Calculated effective hole mass and effective electron mass of single layers

All entries in the table come from LDA calculations in GPAW 26.7.0 and give the effective hole mass and effective electron mass of 8 single layers. Before the property calculations, each structure was relaxed with r2SCAN+D3(BJ).

<table>
<tr><th>crystal</th><th>hole mass (mₑ)</th><th>electron mass (mₑ)</th></tr>
<tr><td>GaInSe2</td><td>3.11</td><td>0.148</td></tr>
<tr><td>GaS</td><td>3.05</td><td>0.547</td></tr>
<tr><td>GaSe</td><td>2.64</td><td>0.145</td></tr>
<tr><td>CdCl2</td><td>1.02</td><td>1.401</td></tr>
<tr><td>CuI</td><td>0.59</td><td>0.320</td></tr>
<tr><td>MoS2</td><td>0.38</td><td>0.439</td></tr>
<tr><td>SnSeS</td><td>0.35</td><td>0.331</td></tr>
<tr><td>GaTe</td><td>0.33</td><td>0.268</td></tr>
</table>

GaTe sits at the bottom of the effective hole mass range with 0.33 mₑ, and GaInSe2 at the top with 3.11 mₑ. No clear trend connects effective hole mass with effective electron mass in this set. Grouping the crystals by whether they contain gallium gives a mean effective hole mass of 2.28 mₑ for the 4 that do and 0.58 mₑ for the others.